We report here the mean nearest-neighbour distance and bulk modulus of 14 crystals of the Cu3Au type. Each value comes from a PBEsol calculation run in Quantum ESPRESSO.

```
crystal  mean nearest-neighbour distance (Å)  bulk modulus (GPa)
Au3Pd                                 2.8481              182.47
La3In                                 3.5103               43.37
LiAl3                                 2.8270               67.13
Ca3Ag                                 3.5069               24.80
Sr3Ca                                 4.1049               13.44
HfIr3                                 2.7727              308.28
LiAu3                                 2.8163              130.67
Ti3Sn                                 2.9067              125.24
CuIr3                                 2.6770              320.62
ScIn3                                 3.1491               65.90
MnNi3                                 2.4779              206.90
YIn3                                  3.2275               62.88
LaIn3                                 3.3259               59.12
YPb3                                  3.3964               56.70
```

When the crystals are compared pairwise, the one with the larger mean nearest-neighbour distance mostly has the lower bulk modulus. Against this trend, Au3Pd has a larger mean nearest-neighbour distance than LiAl3 (2.8481 Å versus 2.8270 Å), and still the bulk modulus of Au3Pd is higher: 182.47 GPa against 67.13 GPa.

Among these crystals, Sr3Ca has the largest mean nearest-neighbour distance (4.1049 Å), while MnNi3 has the smallest (2.4779 Å). For ScIn3 3.1491 Å, YIn3 3.2275 Å, LaIn3 3.3259 Å, where a single element is exchanged for heavier members of its group, each step raises the mean nearest-neighbour distance.